## Results for crystals of space group P4/mmm: mean nearest-neighbour distance and entropy at 298 K

Below you find the mean nearest-neighbour distance and entropy at 298 K for 15 crystals of space group P4/mmm. The numbers are calculated values. We used PET-OMAD-S in UPET 0.3.1.

```
crystal	mean nearest-neighbour distance (Å)	entropy at 298 K (J/(K·mol of atoms))
LuBi2BrO4	2.386	29
MgZnO2	2.116	19
ScZrRu2	2.765	30
ScInN2	2.277	21
Mg2AuRh	2.735	33
Mg4SiSn	2.798	31
La2PSe	2.998	39
Ti2BeRu	2.599	25
AlCuIr2	2.564	32
LuBi2ClO4	2.372	27
TaRh2Ir	2.726	33
PtRh	2.717	34
LaYS2	2.822	32
AlCuRh2	2.549	29
Sc2SeS	2.637	29
```

Compare the mean nearest-neighbour distance with the entropy at 298 K. On the whole, a larger mean nearest-neighbour distance comes with a higher entropy at 298 K. The tendency does not always hold. For Mg4SiSn the mean nearest-neighbour distance is 2.798 Å, for PtRh it is 2.717 Å. The entropy at 298 K of Mg4SiSn is 31 J/(K·mol of atoms), which is lower than the 34 J/(K·mol of atoms) of PtRh.

The highest entropy at 298 K belongs to La2PSe (39 J/(K·mol of atoms)). The lowest entropy at 298 K belongs to MgZnO2 (19 J/(K·mol of atoms)). The 3 crystals that contain oxygen have a mean entropy at 298 K of 25 J/(K·mol of atoms). For the others the mean is 31 J/(K·mol of atoms).